Ionisation energy and band gap of films that contain arsenic

We ran WC calculations in SIESTA 5.4.2 for 8 films that contain arsenic and report their ionisation energy and band gap in the following table. We did not relax the structures with the same method: that step was done with r2SCAN.

<table>
<tr><th>crystal</th><th>crystal structure</th><th>film</th><th>ionisation energy (eV)</th><th>band gap (eV)</th></tr>
<tr><td>SrCuAs(11-20)</td><td>P6_3/mmc</td><td>8.4 Å</td><td>3.100</td><td>0.699</td></tr>
<tr><td>Ga2In3As5(11-20)</td><td>R3m</td><td>4.2 Å</td><td>5.192</td><td>1.660</td></tr>
<tr><td>AlGa2As3(11-20)</td><td>P3m1</td><td>8.0 Å</td><td>5.047</td><td>1.099</td></tr>
<tr><td>Al3AsPN(11-20)</td><td>P3m1</td><td>3.7 Å</td><td>5.397</td><td>1.654</td></tr>
<tr><td>In2AsP(11-20)</td><td>R3m</td><td>8.5 Å</td><td>4.994</td><td>1.178</td></tr>
<tr><td>AlGaInAs3(010)</td><td>Imm2</td><td>6.2 Å</td><td>5.000</td><td>0.299</td></tr>
<tr><td>GaAs(001)</td><td>Pa-3</td><td>3.5 Å</td><td>5.446</td><td>1.720</td></tr>
<tr><td>ZnSnAsP(010)</td><td>Cc</td><td>8.1 Å</td><td>4.994</td><td>0.648</td></tr>
</table>

At the top of the range in ionisation energy sits GaAs(001) with 5.446 eV, and at the bottom SrCuAs(11-20) with 3.100 eV. As a rule, the band gap tends to be larger where the ionisation energy is higher. Compare AlGaInAs3(010) and SrCuAs(11-20): AlGaInAs3(010) has a higher ionisation energy, 5.000 eV against 3.100 eV, and still its band gap of 0.299 eV is smaller than the 0.699 eV of SrCuAs(11-20). Although the ionisation energy of AlGa2As3(11-20) (5.047 eV) is close to that of AlGaInAs3(010) (5.000 eV), their band gap differs clearly, 1.099 eV for AlGa2As3(11-20) and 0.299 eV for AlGaInAs3(010).